## Density and mean nearest-neighbour distance of crystals that contain copper from calculation

The density and mean nearest-neighbour distance in this table belong to 6 crystals that contain copper and result from calculations with revTPSS in VASP 6.6.1.

\begin{tabular}{lrr}
\hline
crystal & density (g/cm³) & mean nearest-neighbour distance (Å) \\
\hline
Cu3SbS4 (P-43m) & 4.618 & 2.402 \\
Al6CuIr (P-6m2) & 5.698 & 2.484 \\
CuSe (P6\_3/mmc) & 6.003 & 2.362 \\
Al2CuRu (P4mm) & 6.930 & 2.549 \\
LaCu5 (P6/mmm) & 8.367 & 2.573 \\
Cu3Pt (Cu3Au type) & 12.977 & 2.594 \\
\hline
\end{tabular}

In general, a larger mean nearest-neighbour distance goes with a higher density in this table. Cu3SbS4 and CuSe go against the tendency. The mean nearest-neighbour distance of Cu3SbS4 is larger (2.402 Å, compared with 2.362 Å), and still its density is lower: 4.618 g/cm³ compared with 6.003 g/cm³.